**Data brief on crystals of space group R-3m that contain sulfur: c-axis thermal expansion coefficient at 300 K, band gap and lattice parameter c**

The table lists 8 crystals of space group R-3m that contain sulfur with their c-axis thermal expansion coefficient at 300 K, band gap and lattice parameter c. I calculated all values with PBEsol in VASP.

```
crystal,c-axis thermal expansion coefficient at 300 K (×10⁻⁶/K),band gap (eV),c (Å)
KYS2,21.3,2.172,21.76
NaScS2,22.6,1.551,19.65
CsBiS2,14.6,1.218,23.91
RbLuS2,18.4,2.073,22.65
CsLaS2,19.5,2.341,23.79
PbSnS2,17.4,0.000,20.17
LiYS2,29.5,1.724,18.21
NaYS2,26.3,2.139,19.75
```

For c-axis thermal expansion coefficient at 300 K, the range runs from 14.6 ×10⁻⁶/K for CsBiS2 up to 29.5 ×10⁻⁶/K for LiYS2. As a rule, the c-axis thermal expansion coefficient at 300 K is smaller where the lattice parameter c is larger, with some exceptions. I note an exception in CsLaS2 and PbSnS2. The lattice parameter c is 23.79 Å for CsLaS2 and 20.17 Å for PbSnS2, and the c-axis thermal expansion coefficient at 300 K is 19.5 ×10⁻⁶/K and 17.4 ×10⁻⁶/K, so the c-axis thermal expansion coefficient at 300 K of CsLaS2 is larger. The crystals that contain yttrium, 3 in number, average 25.7 ×10⁻⁶/K in c-axis thermal expansion coefficient at 300 K, while the rest average 18.5 ×10⁻⁶/K. The series LiYS2 29.5 ×10⁻⁶/K, NaYS2 26.3 ×10⁻⁶/K, KYS2 21.3 ×10⁻⁶/K varies a single element down its group. The c-axis thermal expansion coefficient at 300 K falls throughout.